# Computed maximum zone-centre phonon frequency without LO shift and density of states near the Fermi level for crystals that contain nickel

With r2SCAN in VASP, the maximum zone-centre phonon frequency without LO shift and density of states near the Fermi level were calculated for 15 crystals that contain nickel, and the table collects the results. The mean atomic mass is not a result of the calculations but follows from the formula.

```
crystal	structure	max. phonon at Γ, no LO shift (cm⁻¹)	mean atomic mass (u)	DOS within 0.2 eV of the Fermi level (states/eV per atom)
InNiSb	half-Heusler	158.68	98.4	0.3
NiSb	NiAs type	257.11	90.2	0.5
NiSn	NiAs type	256.20	88.7	0.5
NiPd	CsCl type	210.47	82.6	0.9
MnNiSb	half-Heusler	230.83	78.5	0.3
Ni3Sb	Cu3Au type	249.34	74.5	0.8
SrNi2As2	I4/mmm	237.04	71.0	0.6
NiAs2	fluorite	166.16	69.5	0.3
Ni4Mo	I4/m	261.65	66.1	1.0
NiIrSi4	P4/mmm	427.83	60.5	0.2
CoNi	P4/mmm	276.59	58.8	0.7
Ni2SiGe	Heusler	225.23	54.5	0.4
Al4Ni3Ru	P4/mmm	428.92	48.1	0.3
Al4CoNi3	P4/mmm	396.05	42.9	0.4
ScNi3B2	P6/mmm	618.81	40.4	0.6
```

Of the crystals listed, ScNi3B2 has the highest maximum zone-centre phonon frequency without LO shift, at 618.81 cm⁻¹, and InNiSb the lowest maximum zone-centre phonon frequency without LO shift, at 158.68 cm⁻¹. A higher maximum zone-centre phonon frequency without LO shift mostly goes with a lower mean atomic mass. A counterexample is NiSb, whose maximum zone-centre phonon frequency without LO shift of 257.11 cm⁻¹ is higher than the 166.16 cm⁻¹ of NiAs2, while its mean atomic mass, 90.2 u, is higher than the 69.5 u found for NiAs2. Although the maximum zone-centre phonon frequency without LO shift of NiSb (257.11 cm⁻¹) is close to that of Ni4Mo (261.65 cm⁻¹), their mean atomic mass differs clearly: 90.2 u against 66.1 u.